**Exercise: comparing density and volume per atom across crystals of two elements**

For this exercise, 10 crystals of two elements were calculated with PBEsol in VASP 6.6.1, and the table gives their density and volume per atom. Unlike the other columns, the mean atomic mass comes straight from the formula and not from the calculations.

| crystal | density (g/cm³) | volume per atom (Å³) | mean atomic mass (u) |
|---|---|---|---|
| HgTe (wurtzite) | 7.9 | 34.7 | 164 |
| PbS (WC type) | 7.7 | 25.8 | 120 |
| BaSr (Cmmm) | 3.4 | 55.4 | 112 |
| SnSe (wurtzite) | 5.0 | 32.9 | 99 |
| InCl (Cmcm) | 4.6 | 27.4 | 75 |
| HfO2 (fluorite) | 11.1 | 10.5 | 70 |
| NaCl (P4mm) | 2.4 | 20.5 | 29 |
| Na2S (antifluorite) | 1.9 | 22.9 | 26 |
| BN (wurtzite) | 3.5 | 5.9 | 12 |
| NaH (Cmcm) | 1.4 | 14.1 | 12 |

- In this set, no crystal has a density above that of HfO2 (11.1 g/cm³), and none has one below that of NaH (1.4 g/cm³).
- On the whole, a higher density goes with a higher mean atomic mass in this table.
- A case that runs against it is HfO2, whose density of 11.1 g/cm³ exceeds the 3.4 g/cm³ of BaSr, while its mean atomic mass of 70 u is lower than the value for BaSr, 112 u.
- Why is BaSr less dense than HfO2 when its atoms are heavier? Its atoms take up more room, 55.4 Å³ against 10.5 Å³ per atom, and that accounts for the difference.